## Calculated elastic constant C44 and bulk modulus of crystals that contain lanthanum

Listed here are 16 crystals that contain lanthanum with their elastic constant C44 and bulk modulus. The values were calculated with MACE-MPA-0, using MACE.

```
crystal    structure  C44 (GPa)  bulk modulus (GPa)
La2Al8Ru      P4/mmm         61                79.9
LaYAl2O6       Fm-3m        142               196.8
LaIn2Sn       P4/mmm         35                48.5
LaCeTeO2        I4mm         30                63.7
KLaCrO4         I4mm         20                95.1
La2YO2        I4/mmm          9                33.0
La4MgP4O       P-43m         57                68.0
LaGa2FePt      I-4m2         30                79.1
LaSc3B         Pm-3m         34                54.1
LaDyRu6B4     P6/mmm         60               182.1
LaAlGa2O6         R3         50               166.1
LaRhSb         P-62m         35                90.5
La2FeBiO6      P-6m2         50               120.7
La2ScAlO6     P4/mmm         96               176.5
LaMgSi        I4_1md         32                58.6
LaYBr3Cl3        P-6         26                25.8
```

A higher elastic constant C44 generally goes with a higher bulk modulus in this table, with some exceptions. Compared with KLaCrO4, LaIn2Sn has the higher elastic constant C44 (35 GPa against 20 GPa) and yet the lower bulk modulus (48.5 GPa against 95.1 GPa).

At one end of the range stands LaYAl2O6, with an elastic constant C44 of 142 GPa. At the other stands La2YO2, with 9 GPa. A mean elastic constant C44 of 87 GPa is found for the 4 crystals that contain aluminium, and one of 35 GPa for the remainder.